Set out below are the transverse speed of sound, shear modulus, formation energy and Poisson's ratio of 11 crystals of three elements. Every value was calculated with UPET, using PET-OMAD-S.

\begin{tabular}{lrrrr}
\hline
crystal & transverse speed of sound (km/s) & shear modulus (GPa) & formation energy (eV/atom) & Poisson's ratio \\
\hline
Sc4CuAg3 (Im-3m) & 2.32 & 34 & -0.27 & 0.3277 \\
Zr2GaBi (Amm2) & 2.01 & 36 & -0.42 & 0.3384 \\
TlCuTe2 (I-42d) & 1.48 & 16 & -0.07 & 0.3449 \\
Ca2InSb (Amm2) & 2.06 & 19 & -0.72 & 0.2830 \\
CuAu3Sn4 (C2/m) & 1.52 & 25 & -0.17 & 0.3649 \\
Zr2Hf5C7 (C2/m) & 3.72 & 153 & -0.99 & 0.2212 \\
CdPb2Te3 (P-3m1) & 1.45 & 17 & -0.33 & 0.3265 \\
Al2CuPt (P2/m) & 2.51 & 59 & -0.50 & 0.3164 \\
BeHgS2 (P4/mmm) & 2.37 & 38 & -0.07 & 0.3201 \\
TaNbRh6 (P4/mmm) & 3.38 & 149 & -0.59 & 0.2588 \\
HfTiGe2 (R-3m) & 2.47 & 52 & -0.60 & 0.3022 \\
\hline
\end{tabular}

The 4 crystals that contain copper have a mean formation energy of −0.25 eV/atom, the remainder one of −0.53 eV/atom. In most cases, the crystal with the higher formation energy of a given pair is also the one with the higher Poisson's ratio. Compare BeHgS2 with Zr2GaBi: the formation energy is higher for BeHgS2 (−0.07 eV/atom, against −0.42 eV/atom), whereas the Poisson's ratio is lower (0.3201, against 0.3384).